## Net spin moment per atom, work function and density of states near the Fermi level computed for films with (100) faces

For this table I ran SIESTA with RPBE on 9 films with (100) faces and took their net spin moment per atom, work function and density of states near the Fermi level from the output. The atomic positions and cells were taken from a prior PBEsol relaxation.

\begin{tabular}{lrrrrr}
\hline
crystal & crystal structure & film & net moment per atom (μB) & work function (eV) & DOS within 0.2 eV of the Fermi level (states/eV per atom) \\
\hline
NbVO4(100) & I-4m2 & 5.8 Å & 0.247 & 3.8 & 0.268 \\
Sr2NbRuO6(100) & I4/m & 11.1 Å & 0.100 & 3.5 & 0.303 \\
TiNbO4(100) & I-4m2 & 5.9 Å & 0.040 & 3.4 & 0.357 \\
VO2(100) & P4\_2/mnm & 11.3 Å & 0.333 & 5.6 & 0.424 \\
Mn2Sb(100) & P4/nmm & 3.9 Å & 2.351 & 3.9 & 0.911 \\
Mn2FeSn(100) & Ama2 & 6.3 Å & 2.177 & 4.0 & 0.928 \\
Mn2Fe2Co(100) & C2/m & 5.7 Å & 2.692 & 3.6 & 1.231 \\
CoNiRu(100) & P2\_1/m & 8.7 Å & 0.812 & 4.3 & 1.544 \\
Ni4Pt(100) & C2/m & 10.8 Å & 0.631 & 4.4 & 1.604 \\
\hline
\end{tabular}

I see a general trend: a larger net spin moment per atom usually comes with a higher density of states near the Fermi level. Mn2Sb(100) and Ni4Pt(100) don't fit the trend. Although Mn2Sb(100) has the larger net spin moment per atom (2.351 μB versus 0.631 μB), its density of states near the Fermi level is lower: 0.911 states/eV per atom against 1.604 states/eV per atom. The spread in net spin moment per atom is set by Mn2Fe2Co(100), at 2.692 μB, and TiNbO4(100), at 0.040 μB.